None of the numbers in this table were measured. They are the maximum atomic spin moment and volume per atom of 15 crystals that contain gold, computed with PBE+U in VASP 6.6.1. One column is different in kind: the mean atomic mass is simply worked out from the formula of each crystal.

```
crystal       structure  max. spin moment of an atom (μB)  volume per atom (Å³)  mean atomic mass (u)
NiAu10Pb3O12         C2                              1.78                  15.7                   109
SrV4Au3O12          P-1                              1.84                  11.4                    54
CoAu2O4            Pnma                              2.67                  13.8                    74
CoAuAsO4         P2_1/c                              2.71                  17.0                    56
CsMnAuF6           Imma                              3.63                  18.0                    55
EuAl7Au3           R-3c                              6.71                  18.7                    85
Eu2CoAu8         P4/mmm                              6.74                  22.5                   176
EuAu5Si3           Cmcm                              6.74                  20.2                   136
EuCdAu2Ge        P4/nmm                              6.75                  23.6                   146
BaEu2Au2            R-3                              6.78                  34.4                   167
Gd3Au5Ru            R-3                              6.93                  21.7                   173
Gd2Ga7Au           P4mm                              6.94                  20.1                   100
Gd2Al6Au2Si3       I4mm                              6.96                  18.8                    73
Gd3InAu2Pt         Pnma                              6.97                  23.9                   168
Gd3CoCu3Au2         R-3                              6.97                  19.8                   124
```

- On average, the maximum atomic spin moment is 2.25 μB for the 4 crystals that contain oxygen and 6.56 μB for the remaining ones.
- Crystals with a larger volume per atom tend to have a larger maximum atomic spin moment as well.
- Compare Eu2CoAu8 and Gd2Al6Au2Si3: the volume per atom is larger for Eu2CoAu8 (22.5 Å³, against 18.8 Å³), while the maximum atomic spin moment is smaller (6.74 μB, against 6.96 μB).